### Table of work function and density of states near the Fermi level for films with (010) faces

For 6 films with (010) faces, the table gives the work function and density of states near the Fermi level as calculated with vdW-DF-cx in SIESTA. Relaxation of the crystal structures had been done with PBEsol before the present calculations.

| crystal | crystal structure | film | work function (eV) | DOS within 0.2 eV of the Fermi level (states/eV per atom) |
|---|---|---|---|---|
| NbVS4(010) | Cmmm | 12.4 Å | 5.3 | 0.67 |
| Si2Ge2SnC(010) | Imm2 | 5.8 Å | 4.8 | 0.35 |
| Pd5PtGe3(010) | Amm2 | 17.3 Å | 4.6 | 0.26 |
| Si3Sn2C(010) | Imm2 | 5.9 Å | 4.5 | 0.74 |
| Ti2Nb5Mn3(010) | – | 11 Å, Ti at the surface | 4.3 | 1.07 |
| Co2CuAg(010) | Cm | 7.7 Å | 4.2 | 1.00 |

No crystal here exceeds Ti2Nb5Mn3(010) in density of states near the Fermi level, and none falls below Pd5PtGe3(010). Crystals with a larger work function tend to have a lower density of states near the Fermi level, though not without exception. NbVS4(010) and Pd5PtGe3(010) depart from this pattern. The work function is larger for NbVS4(010) (5.3 eV) than for Pd5PtGe3(010) (4.6 eV), yet the density of states near the Fermi level of NbVS4(010), at 0.67 states/eV per atom, is higher than the 0.26 states/eV per atom found for Pd5PtGe3(010).